I used Quantum ESPRESSO with PBEsol to calculate the net spin moments per atom for 15 crystals of three elements. The table gives the values I obtained. The crystal structures used here had already been relaxed with PBE. I did not calculate the mean atomic mass, since it can be worked out from the chemical formula alone.

| crystal | structure | mean atomic mass (u) | net moment per atom (μB) |
|---|---|---|---|
| Mn3IrN | P-4m2 | 74.2 | 0.00 |
| RuPbO4 | Cmmm | 62.0 | 0.00 |
| FeMoB | Fmmm | 54.2 | 0.00 |
| MgRuO3 | R-3 | 34.7 | 0.00 |
| Ti3Al3Ru2 | Pmm2 | 53.3 | 0.00 |
| Co8SiGe3 | P-6m2 | 59.8 | 0.00 |
| TiAl2Ni | I4/mmm | 40.1 | 0.01 |
| Li8VO6 | R-3 | 13.5 | 0.07 |
| TiVO4 | P2_1/c | 27.1 | 0.17 |
| Ru8SiGe3 | P-6m2 | 87.9 | 0.25 |
| LaCrO3 | cubic perovskite | 47.8 | 0.60 |
| MnPO4 | Cmcm | 25.0 | 0.67 |
| Co6AgIr | P-6m2 | 81.7 | 1.39 |
| Fe2Co3Ni3 | P4mm | 58.1 | 1.53 |
| AlFe2Co3 | P-3m1 | 52.6 | 1.63 |

The 4 crystals that contain cobalt have a mean net spin moment per atom of 1.14 μB, while the others have a mean of 0.16 μB. I also checked whether the mean atomic mass depends on the net spin moment per atom, but the values in the table show no clear link.